Net spin moments per atom for a set of crystals that contain iron

The net spin moments per atom given here for 7 crystals that contain iron are calculated values, obtained with AM05 in Quantum ESPRESSO. The geometries were taken from an earlier relaxation with PBEsol. The column of mean atomic mass is taken from the formulae and does not depend on the calculations.

```
crystal             net moment per atom (μB)  mean atomic mass (u)
FeP (Pnma)                             0.000                  43.4
CdFe2O4 (I4_1/amd)                     0.000                  41.2
TiFe2PbO6 (R3)                         0.000                  46.3
Fe3N4 (Fd-3m)                          0.390                  31.9
Fe4TeSe3 (Pmm2)                        0.932                  73.5
GaFe6Ge2 (P-62m)                       1.375                  61.1
Fe2RuPb (Heusler)                      1.481                 105.0
```

A general tendency is observed for the mean atomic mass and the net spin moment per atom to rise together. An exception is formed by FeP and Fe3N4: FeP has the higher mean atomic mass (43.4 u against 31.9 u), yet its net spin moment per atom is smaller (0.000 μB against 0.390 μB).